### Results for crystals of three elements: Young's modulus and elastic constant C33

For 11 crystals of three elements, the following table gives the Young's modulus and elastic constant C33 as calculated with r2SCAN in the unnamed code.

```json
[
  {"crystal": "ZrCo2Si2", "structure": "I4/mmm", "Young's modulus (GPa)": 312, "C33 (GPa)": 357},
  {"crystal": "YGaO3", "structure": "P6_3cm", "Young's modulus (GPa)": 208, "C33 (GPa)": 318},
  {"crystal": "Al2CuRh", "structure": "P3m1", "Young's modulus (GPa)": 146, "C33 (GPa)": 274},
  {"crystal": "ZrHfO4", "structure": "I-4m2", "Young's modulus (GPa)": 127, "C33 (GPa)": 232},
  {"crystal": "Ti2Al5Mo", "structure": "P4/mmm", "Young's modulus (GPa)": 184, "C33 (GPa)": 217},
  {"crystal": "Ti3Cu2Mo", "structure": "P4/mmm", "Young's modulus (GPa)": 114, "C33 (GPa)": 169},
  {"crystal": "GaAlAs2", "structure": "P4/mmm", "Young's modulus (GPa)": 73, "C33 (GPa)": 148},
  {"crystal": "GaAlP2", "structure": "P-4m2", "Young's modulus (GPa)": 136, "C33 (GPa)": 139},
  {"crystal": "Al2SbAs", "structure": "P3m1", "Young's modulus (GPa)": 92, "C33 (GPa)": 138},
  {"crystal": "LiAg3O2", "structure": "R-3m", "Young's modulus (GPa)": 15, "C33 (GPa)": 95},
  {"crystal": "In2SbAs", "structure": "P-4m2", "Young's modulus (GPa)": 62, "C33 (GPa)": 70}
]
```

In most cases, a crystal with a higher Young's modulus also has a higher elastic constant C33. Compared with Ti3Cu2Mo, GaAlP2 has a higher Young's modulus, 136 GPa against 114 GPa, but an elastic constant C33 that is lower, 139 GPa against 169 GPa. ZrCo2Si2 has the highest Young's modulus in the table, 312 GPa, and LiAg3O2 has the lowest, 15 GPa. The 3 crystals that contain arsenic have a mean Young's modulus of 76 GPa, the others a mean of 155 GPa.